Calculated values of surface energy and mean nearest-neighbour distance are tabulated for 10 films that contain germanium. The method is PET-OMat-S and the program UPET 0.3.1.

| crystal | crystal structure | film | surface energy (J/m²) | mean nearest-neighbour distance (Å) |
|---|---|---|---|---|
| HfTiGe2(010) | Amm2 | 7.6 Å | 1.48 | 2.6768 |
| Ti2SiGe3(100) | C2 | 6.5 Å | 1.41 | 2.5880 |
| MnAlGe(100) | P4/nmm | 3.9 Å | 1.29 | 2.5343 |
| TiSiGe(110) | F222 | 4.3 Å | 1.65 | 2.5130 |
| RhGe(001) | P2_13 | 7.3 Å | 1.10 | 2.5086 |
| Fe2Co3Ge(10-10) | P-3m1 | 10.3 Å | 2.11 | 2.3886 |
| Ni2SiGe(110) | Pmm2 | 9.1 Å | 0.79 | 2.3484 |
| Co5Si3Ge2(100) | C2/m | 12.0 Å | 0.28 | 2.3169 |
| Ge4SnC(11-20) | P3m1 | 7.7 Å | 0.29 | 2.2798 |
| SiGeN2O(010) | Cm | 7.5 Å | 1.83 | 1.6961 |

Of all the entries, Fe2Co3Ge(10-10) has the highest surface energy, at 2.11 J/m². The lowest is that of Co5Si3Ge2(100), at 0.28 J/m². No consistent trend connects the mean nearest-neighbour distance with the surface energy in the table.